# Data brief: band gap, electron affinity and ionisation energy of films that contain tin

Below are band gap, electron affinity and ionisation energy of 8 films that contain tin. None of the values is measured. They were computed in GPAW with revPBE. Before these calculations, each structure was relaxed with PBEsol.

| crystal | crystal structure | film | band gap (eV) | electron affinity (eV) | ionisation energy (eV) |
|---|---|---|---|---|---|
| CsRbSnF6(11-20) | P3m1 | 6.2 Å | 5.3 | 2.212 | 7.471 |
| Ba2SnO4(001) | I4/mmm | 19.9 Å | 2.5 | 1.118 | 3.586 |
| Si2GeSn(11-20) | R3m | 8.2 Å, H-capped | 1.3 | 3.255 | 4.520 |
| Si3GeSn2(100) | Imm2 | 6.2 Å, H-capped | 1.1 | 3.481 | 4.564 |
| Ge3Sn3Te3SeS2(010) | Cm | 12.4 Å | 0.8 | 3.716 | 4.489 |
| SnTe(001) | rock salt | 6.3 Å | 0.6 | 3.103 | 3.725 |
| WSnTe2S2(110) | Imm2 | 5.4 Å | 0.5 | 4.463 | 5.006 |
| Na2CdSnSe4(010) | C2/m | 9.9 Å | 0.5 | 4.189 | 4.725 |

The trend is negative. A larger band gap usually comes with a smaller electron affinity. Si3GeSn2(100) and SnTe(001) form an exception. Si3GeSn2(100) has a larger band gap (1.1 eV against 0.6 eV). Its electron affinity is larger all the same (3.481 eV against 3.103 eV). For electron affinity, WSnTe2S2(110) leads with 4.463 eV. Ba2SnO4(001) comes last with 1.118 eV.